Table 1 lists the mean nearest-neighbour distance and surface energy of 15 films with (100) faces, calculated at the MACE-MPA-0 level with MACE.

| crystal | crystal structure | film | mean nearest-neighbour distance (Å) | surface energy (J/m²) |
|---|---|---|---|---|
| Sb2Te3(100) | Immm | 8.6 Å | 2.9763 | 0.15 |
| HfTi2(100) | C2/m | 21.2 Å | 2.8700 | 1.96 |
| Hf3Ge2(100) | P4/mbm | 3.6 Å | 2.8070 | 2.04 |
| Al4Ag3(100) | C2/m | 17.2 Å | 2.7233 | 0.83 |
| HfTiSi3Ge(100) | C2 | 8.6 Å | 2.5755 | 1.54 |
| NbAsP(100) | C2/m | 12.1 Å | 2.5572 | 1.41 |
| ZnCd2Se2S(100) | I-4m2 | 10.5 Å | 2.5110 | 0.30 |
| MnAlGe(100) | P4/nmm | 3.8 Å | 2.5011 | 1.31 |
| AlCoAg(100) | I4mm | 7.3 Å | 2.4714 | 1.59 |
| Ni4Pt(100) | C2/m | 7.2 Å | 2.4308 | 2.23 |
| FeNi3(100) | I4/mmm | 7.0 Å | 2.4286 | 2.63 |
| PtSi(100) | Pnma | 11.2 Å | 2.4099 | 1.46 |
| HfO2(100) | P4_2/nmc | 14.2 Å | 2.0417 | 1.00 |
| GaInO3(100) | C2/m | 12.7 Å | 1.9284 | 0.40 |
| Mg3Zn2O5(100) | C2/m | 4.3 Å | 1.9098 | 2.22 |

FeNi3(100) shows the highest surface energy in the set, 2.63 J/m², and Sb2Te3(100) the lowest, 0.15 J/m². For these crystals, knowing the surface energy gives little indication of the mean nearest-neighbour distance. The surface energy hardly distinguishes Ni4Pt(100) (2.23 J/m²) from Mg3Zn2O5(100) (2.22 J/m²), but the mean nearest-neighbour distance does, at 2.4308 Å and 1.9098 Å.